Computed density and volume per atom for crystals that contain sulfur

The table below lists the density and volume per atom of 11 crystals that contain sulfur, calculated with MACE-MPA-0 in MACE. The column with the mean atomic mass is derived from the formula and not from any calculation.

```
crystal     structure  density (g/cm³)  volume per atom (Å³)  mean atomic mass (u)
ZnHgS2          P-4m2            5.859                 23.39                 82.52
HfS2           Pca2_1            6.772                 19.83                 80.87
GeAs2Te2S2      I-4m2            5.396                 23.82                 77.40
Zn2TeS           P3m1            4.862                 24.80                 72.60
Ba2ZrTiS6       Fm-3m            4.189                 24.02                 60.61
GaInS3            R3c            4.479                 20.82                 56.14
NaNbS2       P6_3/mmc            4.076                 18.33                 45.00
Mn3Co3S8         R-3m            4.625                 15.34                 42.72
Cr2CuS4          P2/m            4.127                 17.00                 42.25
LiGaS2         Pna2_1            2.825                 20.69                 35.20
Zr2Si2SO7          Cm            4.176                 12.68                 31.89
```

With 24.80 Å³, the volume per atom of Zn2TeS is the largest in the table. That of Zr2Si2SO7, 12.68 Å³, is the smallest. For most pairs of crystals, the one with the higher mean atomic mass also has the larger volume per atom. The trend does not hold for ZnHgS2 and Zn2TeS. Although the mean atomic mass of ZnHgS2 is higher, at 82.52 u compared with 72.60 u, its volume per atom is smaller: 23.39 Å³ against 24.80 Å³.